Calculated density and lattice parameter a of crystals with the rock-salt structure

This table gives calculated density and lattice parameter a for 10 crystals with the rock-salt structure. The calculations used PBE and were run in VASP. Unlike the other columns, the mean atomic mass is derived from the formula rather than from the calculations.

```
crystal  density (g/cm³)  a (Å)  mean atomic mass (u)
CsBr                3.50  7.393                106.41
NaPr                3.69  6.656                 81.95
CaHf                5.75  6.322                109.28
AgW                12.71  5.342                145.86
RbBr                3.16  7.029                 82.69
KBr                 2.61  6.716                 59.50
TiTe                6.44  5.656                 87.73
AlPt               10.89  5.135                111.03
ZrC                 6.56  4.710                 51.62
NbSi                5.90  5.149                 60.50
```

The highest density belongs to AgW (12.71 g/cm³), the lowest to KBr (2.61 g/cm³). Across the table, the lattice parameter a is usually smaller where the density is higher. Compared with KBr, CsBr has a higher density (3.50 g/cm³ versus 2.61 g/cm³) but a larger lattice parameter a (7.393 Å versus 6.716 Å), contrary to the general pattern. AgW likewise departs from the trend. Its density (12.71 g/cm³) is higher than that of ZrC (6.56 g/cm³), while its lattice parameter a, at 5.342 Å, is larger than the 4.710 Å of ZrC. For the series KBr 2.61 g/cm³, RbBr 3.16 g/cm³, CsBr 3.50 g/cm³, whose members differ only in one element taken from successive periods of the same group, the density increases at every step.